For 13 elemental crystals, the Young's modulus, elastic constant C12, Poisson's ratio and volume per atom listed here were obtained from calculations with rSCAN, carried out in VASP.

```
crystal  structure  Young's modulus (GPa)  C12 (GPa)  Poisson's ratio  volume per atom (Å³)
Pd             fcc                  118.5     173.78             0.40                14.904
Ag             fcc                   84.4      94.91             0.37                17.219
Li             fcc                   14.2      11.43             0.31                21.070
Mo             bcc                  321.1     164.88             0.30                15.623
Re             fcc                  480.3     299.27             0.30                14.737
W              bcc                  405.6     209.01             0.29                15.722
Rh             fcc                  410.1     201.13             0.26                13.739
Ru             fcc                  484.4     247.72             0.26                13.577
Sn         diamond                   62.6      30.64             0.25                35.484
Ir             fcc                  583.5     251.18             0.24                14.304
Si         diamond                  168.9      61.36             0.21                20.069
Ge         diamond                  131.5      45.47             0.20                22.999
C          diamond                 1183.5     122.82             0.07                 5.619
```

- In general, a larger volume per atom is accompanied by a lower Young's modulus, though the relation is not strict.
- Compare W and Pd: the volume per atom is larger for W (15.722 Å³ against 14.904 Å³), whereas the Young's modulus of W is higher (405.6 GPa against 118.5 GPa). This does not follow the tendency.
- The values of volume per atom lie between 5.619 Å³, found for C, and 35.484 Å³, found for Sn.